## Mean nearest-neighbour distance and minimum direct gap of single layers

VASP calculations at the RPBE+D3 level gave the mean nearest-neighbour distance and minimum direct gap of the 9 single layers listed here.

```
crystal,mean nearest-neighbour distance (Å),minimum direct gap (eV)
ZnSnBr6,2.660,2.03
Bi2Te3,3.122,1.32
As2S3,2.316,1.26
BiSbTeSe2,2.925,1.24
BiSbTe2S,2.997,1.15
InBiTe3,3.036,1.00
As2Se3,2.515,0.92
GeSeS,2.505,0.76
As2Te3,2.732,0.72
```

Knowing the mean nearest-neighbour distance of a crystal in this table says little about its minimum direct gap.